**Table of minimum direct gap, density, maximum zone-centre phonon frequency without LO shift and effective electron mass for crystals of 5 elements**

I ran PBEsol calculations in the unnamed plane-wave code on 9 crystals of 5 elements to get their minimum direct gap, density, maximum zone-centre phonon frequency without LO shift and effective electron mass. The table gives the results.

| crystal | minimum direct gap (eV) | density (g/cm³) | max. phonon at Γ, no LO shift (cm⁻¹) | electron mass (mₑ) |
|---|---|---|---|---|
| LaAg2BiSe2O2 (P4mm) | 0.52 | 8.300 | 412.56 | 0.17 |
| MgScGaSnN4 (Pm) | 1.23 | 4.887 | 676.99 | 0.22 |
| Zn2Pb2TeSe2S (P3m1) | 1.20 | 6.087 | 288.63 | 0.37 |
| Cs2Ag2SiGeO6 (C2) | 1.62 | 5.305 | 990.90 | 0.42 |
| Sr3TaIn3Si2O14 (P321) | 3.03 | 5.387 | 944.78 | 0.46 |
| BaSrZrSnO6 (P4_2/m) | 4.09 | 6.342 | 771.68 | 0.49 |
| BaInBO3F2 (P-62c) | 4.16 | 5.519 | 1263.72 | 0.49 |
| Li2H6SeSO10 (P1) | 4.08 | 2.451 | 3473.38 | 0.89 |
| Sr3TaAl3Si2O14 (P321) | 4.70 | 4.588 | 976.22 | 0.93 |

The largest minimum direct gap here belongs to Sr3TaAl3Si2O14, at 4.70 eV. At the other end is LaAg2BiSe2O2, with 0.52 eV. As a rule, a larger effective electron mass goes with a larger minimum direct gap in this table.

Li2H6SeSO10 does not fit this: its effective electron mass is larger than that of BaInBO3F2 (0.89 mₑ against 0.49 mₑ), yet its minimum direct gap is smaller (4.08 eV against 4.16 eV). The 3 crystals that contain strontium have a mean minimum direct gap of 3.94 eV, the others one of 2.14 eV.